# Calculated mean nearest-neighbour distance, maximum zone-centre phonon frequency without LO shift and density of crystals that contain nickel

The entries of the following table give the mean nearest-neighbour distance, maximum zone-centre phonon frequency without LO shift and density of 16 crystals that contain nickel, as computed with MACE-MPA-0 in MACE. The column for the mean atomic mass requires no calculation, as its values are determined by the chemical formula alone.

| crystal | mean nearest-neighbour distance (Å) | mean atomic mass (u) | max. phonon at Γ, no LO shift (cm⁻¹) | density (g/cm³) |
|---|---|---|---|---|
| NiAgIr6 (P-6m2) | 2.69 | 165 | 205 | 19.1 |
| NiReP (half-Heusler) | 2.36 | 92 | 213 | 11.2 |
| TaNiGe (P4/nmm) | 2.48 | 104 | 243 | 11.0 |
| Ni5CuBi2 (Amm2) | 2.56 | 97 | 213 | 11.0 |
| Ni6Pd (R-3) | 2.49 | 66 | 243 | 9.4 |
| Co2NiSn (F-43m) | 2.57 | 74 | 202 | 9.3 |
| NiCu2Sn (F-43m) | 2.62 | 76 | 191 | 9.1 |
| Al3NiPtRu (P4mm) | 2.56 | 73 | 354 | 9.0 |
| MnFeNi5Pd (Amm2) | 2.50 | 64 | 267 | 8.9 |
| AlCoNiCu (P4mm) | 2.47 | 52 | 296 | 7.3 |
| FeCoNi2B4 (Pm) | 1.95 | 34 | 719 | 7.3 |
| Ni6PtRuSi8 (Pm) | 2.31 | 55 | 391 | 7.1 |
| Ni7PdSi8 (Cm) | 2.30 | 46 | 370 | 6.2 |
| ScNi (CsCl type) | 2.75 | 52 | 171 | 5.4 |
| ZrNiSi4 (P2/c) | 2.30 | 44 | 378 | 4.7 |
| Al5Ni (C2/m) | 2.66 | 32 | 340 | 3.6 |

Of the crystals listed, FeCoNi2B4 has the highest maximum zone-centre phonon frequency without LO shift (719 cm⁻¹), while the lowest maximum zone-centre phonon frequency without LO shift belongs to ScNi (171 cm⁻¹). The maximum zone-centre phonon frequency without LO shift and the mean nearest-neighbour distance broadly move in opposite directions. Where the maximum zone-centre phonon frequency without LO shift is higher, the mean nearest-neighbour distance is usually smaller. A counterexample is provided by Al3NiPtRu, whose maximum zone-centre phonon frequency without LO shift of 354 cm⁻¹ is higher than the 213 cm⁻¹ of NiReP, while its mean nearest-neighbour distance of 2.56 Å is larger than that of NiReP, which is 2.36 Å. Taking the 3 crystals that contain cobalt as one group, their mean maximum zone-centre phonon frequency without LO shift comes to 406 cm⁻¹, against 275 cm⁻¹ for all other crystals in the table.